Table of band gaps for 14 crystals that contain oxygen. The calculations were done in GPAW with PBE. Mean atomic mass comes straight from the formula, not from the calculations.

```
crystal             mean atomic mass (u)  band gap (eV)
CsHSO4 (P2_1/c)                    32.85          5.430
Si3GeO8 (Fmm2)                     23.74          4.395
KTi2BiO6 (Pmm2)                    43.98          2.677
TiGeO4 (Pnc2)                      30.75          2.382
Al2CuAgO4 (P-6m2)                  36.17          1.038
MgZn7O8 (P3m1)                     38.12          0.894
Au2O3 (Fdd2)                       88.39          0.860
Cu7AgO4 (R-3m)                     51.39          0.318
BaPbSO2 (P4/mmm)                   81.72          0.000
YVSe2O2 (P-4m2)                    54.96          0.000
SrCaRu2O6 (P4/mmm)                 42.58          0.000
Nb3WO8 (P2/m)                      49.21          0.000
CdO (rock salt)                    64.20          0.000
Ag3NO4 (P-43n)                     50.20          0.000
```

There is a general tendency for a higher mean atomic mass to come with a smaller band gap. Au2O3 and SrCaRu2O6 don't fit this. The mean atomic mass of Au2O3 is higher (88.39 u vs. 42.58 u), but its band gap of 0.860 eV is larger than the 0.000 eV of SrCaRu2O6.